**Project table of crystals that contain tantalum with c-axis Drude plasma energy, bulk modulus, volume per atom and Poisson's ratio**

What follows are 12 crystals that contain tantalum with their c-axis Drude plasma energy, bulk modulus, volume per atom and Poisson's ratio. Every value comes from our own PBEsol calculations in VASP.

| crystal | structure | c-axis Drude plasma energy (eV) | bulk modulus (GPa) | volume per atom (Å³) | Poisson's ratio |
|---|---|---|---|---|---|
| TaMo2CN2 | P-6m2 | 4.378 | 372 | 10.24 | 0.230 |
| Ta2VN3 | P-6 | 2.809 | 306 | 10.52 | 0.257 |
| ZrTaN2 | P-6m2 | 5.816 | 309 | 11.05 | 0.263 |
| TaCo2Ir | P4/mmm | 4.922 | 298 | 12.69 | 0.267 |
| Ta2Al3Co | R-3m | 3.679 | 184 | 14.41 | 0.236 |
| Ta2Co | I4/mcm | 3.677 | 241 | 15.05 | 0.343 |
| TiTaCu | P4/nmm | 3.469 | 161 | 15.15 | 0.320 |
| TaP | WC type | 2.514 | 216 | 15.50 | 0.244 |
| TaMo2 | P4/mmm | 7.095 | 259 | 16.00 | 0.318 |
| Ta2Mo3 | R-3m | 5.982 | 254 | 16.18 | 0.320 |
| Ta3Pd2 | I4/mmm | 3.705 | 220 | 16.39 | 0.362 |
| TaNb | CsCl type | 9.209 | 196 | 17.58 | 0.378 |

The volume per atom and the Poisson's ratio mostly rise together here, with a few crystals out of step. For TaP and TaCo2Ir the rule breaks down. The volume per atom is 15.50 Å³ for TaP and 12.69 Å³ for TaCo2Ir, while the Poisson's ratio is 0.244 for TaP and 0.267 for TaCo2Ir, so the Poisson's ratio of TaP is lower.

A further exception comes from comparing TaMo2 with Ta2Co. For volume per atom, TaMo2 reaches 16.00 Å³ and Ta2Co reaches 15.05 Å³, so the volume per atom of TaMo2 is larger. Even so, the Poisson's ratio of TaMo2 (0.318) is lower than that of Ta2Co (0.343). Averaged over the 3 crystals that contain nitrogen, the Poisson's ratio is 0.250, compared with 0.310 for the remaining ones. The Poisson's ratio ranges from 0.230 for TaMo2CN2 up to 0.378 for TaNb.